### Computed formation energy, mean nearest-neighbour distance and density, crystals that contain yttrium

This table gives calculated formation energy, mean nearest-neighbour distance and density of 12 crystals that contain yttrium. The calculations were done with SevenNet-l3i5 in SevenNet. Unlike the other values, the mean atomic mass comes directly from the formula.

```
crystal,structure,formation energy (eV/atom),mean atomic mass (u),mean nearest-neighbour distance (Å),density (g/cm³)
NaYS2,R-3m,-1.8612,44,2.803,3.172
YAl,CsCl type,-0.4380,58,3.123,4.105
Y4MgScFe2,R-3m,0.2069,67,3.082,4.735
Y2ScAlO6,P4/mmm,-3.0989,35,2.049,4.922
YNbO4,Cmmm,-2.9417,41,2.051,4.934
YOF,half-Heusler,-3.7983,41,2.356,5.112
LaYSc2O6,P4/mmm,-3.2036,41,2.184,5.179
YNbO4,P-4m2,-2.8483,41,2.128,5.776
YAlPd,P-62m,-0.8907,74,2.791,6.100
LuY,CsCl type,0.0723,132,3.433,7.032
YTaO4,P2/c,-3.2548,56,1.993,7.278
YNi2,cubic Laves,-0.4449,69,2.685,7.399
```

No crystal in the table exceeds the mean nearest-neighbour distance of LuY, 3.433 Å, and none falls below that of YTaO4, 1.993 Å. In general, the formation energy increases with the mean nearest-neighbour distance, though not in every case. YOF and Y2ScAlO6 go against this. YOF has the larger mean nearest-neighbour distance (2.356 Å against 2.049 Å), yet its formation energy, -3.7983 eV/atom, is lower than that of Y2ScAlO6, -3.0989 eV/atom. NaYS2 and YNi2 also run against the trend. The mean nearest-neighbour distance of NaYS2 is larger (2.803 Å against 2.685 Å), but the formation energy of NaYS2, -1.8612 eV/atom, is lower than the -0.4449 eV/atom found for YNi2.